The following table presents the maximum atomic spin moment and gap between filled and empty levels of 7 hydrogen interstitials, as calculated with PBEsol using Quantum ESPRESSO 7.5. The calculations rest on crystal structures obtained beforehand by relaxation with PBE.

| crystal | crystal structure | defect | max. spin moment of an atom (μB) | gap between filled and empty levels (eV) |
|---|---|---|---|---|
| NaH | I4/mmm | H interstitial, +1% biaxial strain in the (001) plane, cell of 33 atoms | 0.0 | 0.6 |
| CaS | I4/mmm | H interstitial, −1.5% biaxial strain in the (001) plane, cell of 33 atoms | 0.4 | 0.5 |
| AlN | wurtzite | H interstitial, cell of 37 atoms | 0.4 | 0.8 |
| Al2O3 | R-3c | H interstitial, cell of 41 atoms | 0.5 | 1.7 |
| Mg2PbS3O12 | P6_3/m | H interstitial, cell of 37 atoms | 0.7 | 2.9 |
| BaLiGaF6 | P312 | H interstitial, cell of 28 atoms | 0.7 | 3.0 |
| SiO2 | P4_12_12 | H interstitial, cell of 25 atoms | 0.8 | 3.5 |

As a rule, though with some deviations, the crystals whose gap between filled and empty levels is larger are also those whose maximum atomic spin moment is larger. The H interstitial in NaH and the H interstitial in CaS do not follow the tendency. The gap between filled and empty levels is 0.6 eV for the H interstitial in NaH and 0.5 eV for the H interstitial in CaS, so larger for the H interstitial in NaH, while the maximum atomic spin moment of the H interstitial in NaH (0.0 μB) is smaller than that of the H interstitial in CaS (0.4 μB). The values of the gap between filled and empty levels span the interval between 0.5 eV, found for the H interstitial in CaS, and 3.5 eV, found for the H interstitial in SiO2.